## Density and mean nearest-neighbour distance of crystals of three elements

Here are 9 crystals of three elements. The columns show density and mean nearest-neighbour distance. These are calculated values. The method is r2SCAN, and the program is GPAW 26.7.0.

| crystal | structure | density (g/cm³) | mean nearest-neighbour distance (Å) |
|---|---|---|---|
| NbMoO5 | I4mm | 3.546 | 1.860 |
| AlCuS2 | Pmn2_1 | 3.446 | 2.225 |
| Au3SbO4 | P-43n | 10.316 | 2.084 |
| BaFe2As2 | I4/mmm | 6.732 | 2.526 |
| Ti2CuS4 | spinel | 3.834 | 2.304 |
| ZrHfN2 | P3m1 | 10.450 | 2.274 |
| HfVO4 | P-4m2 | 7.929 | 1.976 |
| Nb2SnC | P6_3/mmc | 8.285 | 2.394 |
| Ta5NbN6 | P-62m | 13.177 | 2.083 |

The top value of the density belongs to Ta5NbN6: 13.177 g/cm³. The bottom value belongs to AlCuS2: 3.446 g/cm³. Sort the crystals by density. The mean nearest-neighbour distance then shows no clear order.